Crystals that contain nitrogen: calculated elastic constant C12, elastic constant C13, formation energy and Young's modulus

Below are elastic constant C12, elastic constant C13, formation energy and Young's modulus for 9 crystals that contain nitrogen. All numbers come from PET-OMAD-S calculations run in UPET 0.3.1.

| crystal | structure | C12 (GPa) | C13 (GPa) | formation energy (eV/atom) | Young's modulus (GPa) |
|---|---|---|---|---|---|
| Mg4SiSn3N8 | R3m | 91 | 63.0 | -0.48 | 162.10 |
| TaNb3N4 | P-6m2 | 176 | 156.1 | -1.36 | 476.73 |
| Ti3VC2N2 | R3m | 144 | 170.8 | -1.33 | 407.14 |
| Al2GaP2N | I-4m2 | 49 | 82.7 | -0.60 | 148.45 |
| MoN | WC type | 194 | 259.3 | -0.53 | 328.23 |
| Ti4AlInN2 | P-6m2 | 78 | 84.7 | -1.27 | 228.60 |
| Ga2In4As3N3 | P3m1 | 68 | 52.5 | 0.03 | 67.94 |
| YSc4N5 | I4/mmm | 90 | 85.2 | -2.01 | 361.20 |
| Y3Sc2AlN6 | P3m1 | 120 | 88.3 | -1.75 | 296.29 |

Crystals with a higher elastic constant C13 mostly have a higher elastic constant C12 as well, though not in every case. Ti4AlInN2 and Mg4SiSn3N8 go against this: Ti4AlInN2 has the higher elastic constant C13 (84.7 GPa against 63.0 GPa), yet its elastic constant C12 is lower, 78 GPa against 91 GPa. Splitting the table, the 3 crystals that contain aluminium give a mean elastic constant C12 of 82 GPa, and the remaining ones 127 GPa. The elastic constant C12 ranges from 49 GPa for Al2GaP2N to 194 GPa for MoN. Whether each crystal can actually be made is not settled by these calculations. Some are only on paper.